Listed below are the mean nearest-neighbour distance and work function of 16 films with (110) faces, as calculated with PBEsol in VASP.

```
crystal         crystal structure                     film  mean nearest-neighbour distance (Å)  work function (eV)
CaCdAu2(110)              Heusler                    4.9 Å                                 2.87                 3.3
TaTe4(110)                      –   9 Å, Te at the surface                                 2.83                 4.1
MgAu(110)               CsCl type                    4.6 Å                                 2.77                 3.9
Hf3Nb2Ru5(110)                  –  11 Å, Nb at the surface                                 2.69                 4.6
Al4Cu(110)                 I4/mmm                    8.0 Å                                 2.64                 4.4
CuAu(110)                  P4/mmm                    8.0 Å                                 2.64                 5.0
LaIrP(110)                 I4_1md                    7.3 Å                                 2.52                 3.5
Cu2Pd(110)                      –   8 Å, Pd at the surface                                 2.52                 4.8
Ga2NiPt(110)               P4/mmm                    6.4 Å                                 2.51                 4.8
Co3Pt2Si(110)                   –  11 Å, Si at the surface                                 2.50                 4.6
NbAlCoRu(110)                P4mm                    4.3 Å                                 2.46                 4.6
AlCuRu(110)          half-Heusler                    9.9 Å                                 2.44                 3.8
PtReTe2S2(110)               Imm2                   15.3 Å                                 2.43                 5.0
Hf2Ni3Si4(110)               Cmce                    9.6 Å                                 2.37                 4.5
Ga5As3N2(110)                   –   10 Å, N at the surface                                 2.18                 4.8
Hf2Ta3C5(110)                   –   8 Å, Hf at the surface                                 2.16                 3.2
```

A clear correlation between mean nearest-neighbour distance and work function is not found in the present data. The largest mean nearest-neighbour distance in the table is found for CaCdAu2(110) (2.87 Å), and the smallest mean nearest-neighbour distance for Hf2Ta3C5(110) (2.16 Å). For Ga5As3N2(110) and Hf2Ta3C5(110), the mean nearest-neighbour distance is almost identical (2.18 Å against 2.16 Å), whereas the work function differs clearly (4.8 eV against 3.2 eV).